Calculated Fermi velocity and density of states near the Fermi level of crystals of three elements

For 11 crystals of three elements, the Fermi velocity and density of states near the Fermi level given below were obtained from AM05 calculations performed with VASP 6.6.1. These calculations were performed on structures relaxed earlier with PBEsol. Only the mean atomic mass is taken directly from the formula rather than from the calculations.

| crystal | structure | mean Fermi velocity (×10⁵ m/s) | mean atomic mass (u) | DOS within 0.2 eV of the Fermi level (states/eV per atom) |
|---|---|---|---|---|
| Al2NiCu | P4/mmm | 8.780 | 44 | 0.225 |
| FeNi2Si | Heusler | 3.194 | 50 | 0.909 |
| CoNi2Si | Heusler | 2.136 | 51 | 1.267 |
| Al2NiRu | P4/mmm | 5.304 | 53 | 0.353 |
| WMoN2 | P3m1 | 3.747 | 77 | 0.643 |
| VMnSb2 | P-3m1 | 2.106 | 87 | 0.920 |
| CdPbP2 | R3m | 3.894 | 95 | 0.191 |
| LuVCd | I4mm | 2.022 | 113 | 1.044 |
| ScVPt2 | Amm2 | 2.540 | 122 | 0.832 |
| CuAuSn2 | P-3m1 | 11.423 | 124 | 0.319 |
| NiPtTe2 | R3m | 6.954 | 127 | 0.503 |

Of all entries, CuAuSn2 shows the highest Fermi velocity, 11.423 ×10⁵ m/s, and LuVCd the lowest, 2.022 ×10⁵ m/s. As a rule, though not without exceptions, crystals whose density of states near the Fermi level is higher have a lower Fermi velocity. Not all crystals follow this pattern. The density of states near the Fermi level is higher for CuAuSn2 (0.319 states/eV per atom) than for CdPbP2 (0.191 states/eV per atom), whereas the Fermi velocity of CuAuSn2 (11.423 ×10⁵ m/s) is higher than that of CdPbP2 (3.894 ×10⁵ m/s).